Listed are 6 crystals of space group Immm that contain fluorine with their mean nearest-neighbour distance and lattice parameter b, as calculated with SevenNet-0 in SevenNet 0.13.0.

| crystal | mean nearest-neighbour distance (Å) | b (Å) |
|---|---|---|
| CrGaF5 | 1.9153 | 6.46 |
| AlFeF5 | 1.8393 | 6.31 |
| Ca2ZnF6 | 2.2598 | 5.37 |
| Ca2MgF6 | 2.2351 | 5.36 |
| Ca2BeF6 | 1.9317 | 5.23 |
| Na3Ag2F5 | 2.3701 | 4.82 |

In most cases, the mean nearest-neighbour distance decreases as the lattice parameter b increases. Ca2ZnF6 departs from this. Its lattice parameter b is larger than that of Ca2BeF6 (5.37 Å against 5.23 Å), yet its mean nearest-neighbour distance is larger (2.2598 Å against 1.9317 Å). Of the crystals listed, 3 contain calcium. Their mean lattice parameter b is 5.32 Å, compared with 5.86 Å for the others.